Each of the 10 crystals of space group F-43m in the table has its density of states near the Fermi level, Poisson's ratio and Fermi velocity from a calculation with PBEsol, run in GPAW.

```
crystal	DOS within 0.2 eV of the Fermi level (states/eV per atom)	Poisson's ratio	mean Fermi velocity (×10⁵ m/s)
TaAlCuPt	0.5	0.414	4.7
Na2AgSn	0.4	0.307	7.1
Na2AuSn	0.3	0.325	7.6
Li2GaPt	0.3	0.327	8.7
Li2AlRh	0.3	0.302	7.7
LiGaCdPt	0.3	0.391	11.0
LiCdPtSn	0.3	0.362	10.0
Li2AuGe	0.3	0.287	9.7
Li2TlCd	0.3	0.287	11.0
LiCdAuSn	0.3	0.430	10.2
```

Among the 4 crystals that contain platinum, the mean Poisson's ratio is 0.373. The other crystals give a mean of 0.323. In this table, the density of states near the Fermi level and the Poisson's ratio show no clear relation.